**Calculated net spin moment per atom and density of states near the Fermi level of films that contain iron**

This table gathers calculated values of the net spin moment per atom and density of states near the Fermi level for 12 films that contain iron. All of them come from BLYP calculations run in SIESTA. These calculations start from structures relaxed in a preceding step with PBEsol.

| crystal | crystal structure | film | net moment per atom (μB) | DOS within 0.2 eV of the Fermi level (states/eV per atom) |
|---|---|---|---|---|
| V2MnFe(110) | P4/mmm | 8.0 Å | 0.075 | 0.879 |
| FePd(110) | P4/mmm | 7.6 Å | 1.650 | 0.962 |
| Fe3Si(110) | Fm-3m | 5.9 Å | 1.526 | 0.901 |
| FeCoPt2(110) | Pmmm | 8.7 Å | 1.390 | 0.967 |
| AlFe2Co(110) | P4/mmm | 3.9 Å | 1.603 | 0.924 |
| FeNi2Pt(110) | Imma | 4.2 Å | 1.161 | 1.056 |
| FeNiPd(010) | Imm2 | 3.5 Å | 1.404 | 1.241 |
| TiFeSb(110) | half-Heusler | 4.2 Å | 0.326 | 0.784 |
| MnFe3NiPt(110) | P4mm | 3.6 Å | 2.269 | 1.134 |
| FeCo2NiB2(110) | Fmm2 | 5.4 Å | 0.773 | 0.786 |
| MnFe6(100) | C2/m | 8.7 Å | 2.168 | 1.108 |
| FeCoNi(100) | I4mm | 3.7 Å | 1.749 | 1.192 |

Among all entries, FeNiPd(010) shows the highest density of states near the Fermi level and TiFeSb(110) the lowest density of states near the Fermi level, with values of 1.241 states/eV per atom and 0.784 states/eV per atom respectively. In general, a higher density of states near the Fermi level goes along with a larger net spin moment per atom in these crystals, with some exceptions.

The comparison between FeNi2Pt(110) and Fe3Si(110) departs from this pattern, since FeNi2Pt(110) has the higher density of states near the Fermi level, 1.056 states/eV per atom against 0.901 states/eV per atom, while its net spin moment per atom is smaller, 1.161 μB against 1.526 μB. The 5 crystals that contain nickel have a mean density of states near the Fermi level of 1.082 states/eV per atom, while the remaining crystals average 0.932 states/eV per atom.